### Crystals that contain antimony: elastic constant C11, minimum optical phonon frequency, elastic constant C44 and elastic constant C33

Here we compare 10 crystals that contain antimony by their elastic constant C11, minimum optical phonon frequency, elastic constant C44 and elastic constant C33. All values come from calculations with PET-OMat-S in UPET 0.3.1.

| crystal | structure | C11 (GPa) | min. optical phonon at Γ (cm⁻¹) | C44 (GPa) | C33 (GPa) |
|---|---|---|---|---|---|
| Li2BiSbS6 | R-3 | 37 | 42.9 | 10 | 32.3 |
| In5Sb3N2 | R3m | 45 | 20.9 | 14 | 91.0 |
| La2CuRuSb4 | P-4m2 | 101 | 26.8 | 14 | 83.0 |
| ZnSiSb2 | R3m | 72 | 35.1 | 19 | 74.8 |
| AlHgSbSe | R3m | 69 | 29.2 | 19 | 86.4 |
| AlIn2SbP2 | I4mm | 113 | 38.5 | 21 | 82.6 |
| AlGa3SbAs3 | P3m1 | 96 | 40.1 | 27 | 119.8 |
| Al3Ga3SbP5 | P3m1 | 123 | 41.6 | 35 | 153.7 |
| Zr3Nb3SnSb | R3 | 152 | 68.5 | 39 | 125.3 |
| Y2BiSb | R-3m | 89 | 96.1 | 43 | 76.5 |

As a rule, the elastic constant C44 is higher where the minimum optical phonon frequency is higher. The tendency does not hold for Li2BiSbS6 and ZnSiSb2. Although Li2BiSbS6 has a higher minimum optical phonon frequency (42.9 cm⁻¹ against 35.1 cm⁻¹), its elastic constant C44 is lower than that of ZnSiSb2 (10 GPa against 19 GPa). The minimum optical phonon frequency ranges from 20.9 cm⁻¹ for In5Sb3N2 to 96.1 cm⁻¹ for Y2BiSb.